**Computed maximum gap near the Fermi level and outward shift of the neighbours of selected point defects in crystals that contain phosphorus**

For 12 point defects in crystals that contain phosphorus, the maximum gap near the Fermi level and outward shift of the neighbours were calculated with r2SCAN, using GPAW, and are listed in the table.

```
crystal    crystal structure                                                      defect  max. gap near the Fermi level (eV)  mean outward shift of neighbours (Å)
Al8As5P3                  Pm           Al-on-As antisite (site 3 of 5), cell of 32 atoms                                 0.3                                  0.10
NaPSe2                  C2/m            P-on-Se antisite (4-fold site), cell of 32 atoms                                 0.5                                 −0.14
Al4As3P                 Pmm2  As-on-Al antisite (next to 2 As and 2 P), cell of 32 atoms                                 0.5                                  0.14
Al2AsP                    Pm                   P vacancy (site 1 of 3), cell of 23 atoms                                 0.7                                 −0.12
AlP                 wurtzite                          P-on-Al antisite, cell of 36 atoms                                 0.8                                  0.03
B2PN                   P-4m2                           P-on-N antisite, cell of 32 atoms                                 0.8                                  0.25
Na3P                P6_3/mmc                                 P vacancy, cell of 23 atoms                                 0.9                                  0.09
K4ZnP2                  R-3m                                Zn vacancy, cell of 27 atoms                                 1.0                                 −1.00
Al6SbAs4P               C222                 Al vacancy (next to 4 As), cell of 23 atoms                                 1.2                                  0.03
Al3As2P                I-4m2                                 P vacancy, cell of 29 atoms                                 1.2                                 −0.16
Al3AsP2                 Imm2         Al vacancy (next to 2 As and 2 P), cell of 29 atoms                                 1.4                                 −0.12
B6P                     R-3m     P-on-B antisite (next to 5 B and 1 P), cell of 28 atoms                                 1.7                                  0.11
```

Across these entries, the maximum gap near the Fermi level and the outward shift of the neighbours vary without an evident pattern between them. Among these crystals, the P-on-N antisite in B2PN has the largest outward shift of the neighbours (0.25 Å) and the Zn vacancy in K4ZnP2 the smallest (−1.00 Å).